# Isotopically pure lattice thermal conductivity at 300 K, lattice parameter a and density of states near the Fermi level, crystals of space group Imm2

Isotopically pure lattice thermal conductivity at 300 K, lattice parameter a and density of states near the Fermi level were calculated for 7 crystals of space group Imm2 with r2SCAN in the unnamed code and are collected below. Mean atomic mass is not a calculated result. It follows from the formula.

| crystal | lattice thermal conductivity at 300 K, single isotopes (W/(m K)) | a (Å) | mean atomic mass (u) | DOS within 0.2 eV of the Fermi level (states/eV per atom) |
|---|---|---|---|---|
| Ge5Sn | 30.75 | 4.12 | 80.3 | 0.01 |
| Cu2GeTe3 | 9.36 | 4.29 | 97.1 | 0.15 |
| Cu2SnTe3 | 7.76 | 4.36 | 104.8 | 0.09 |
| Cu2GeS3 | 6.58 | 3.75 | 49.3 | 0.06 |
| Cu2SnS3 | 6.42 | 3.88 | 57.0 | 0.04 |
| Cu2GeSe3 | 5.60 | 3.99 | 72.8 | 0.13 |
| GaIn4Bi2P3 | 2.86 | 4.32 | 104.0 | 0.05 |

- Range of isotopically pure lattice thermal conductivity at 300 K: from 2.86 W/(m K) for GaIn4Bi2P3 to 30.75 W/(m K) for Ge5Sn.
- No clear relation between mean atomic mass and isotopically pure lattice thermal conductivity at 300 K in this table.
- Down the group, isotopically pure lattice thermal conductivity at 300 K does not change in one direction: Cu2GeS3 6.58 W/(m K), Cu2GeSe3 5.60 W/(m K), Cu2GeTe3 9.36 W/(m K).
- Mean isotopically pure lattice thermal conductivity at 300 K: 14.98 W/(m K) for the 3 crystals that contain tin, 6.10 W/(m K) for the others.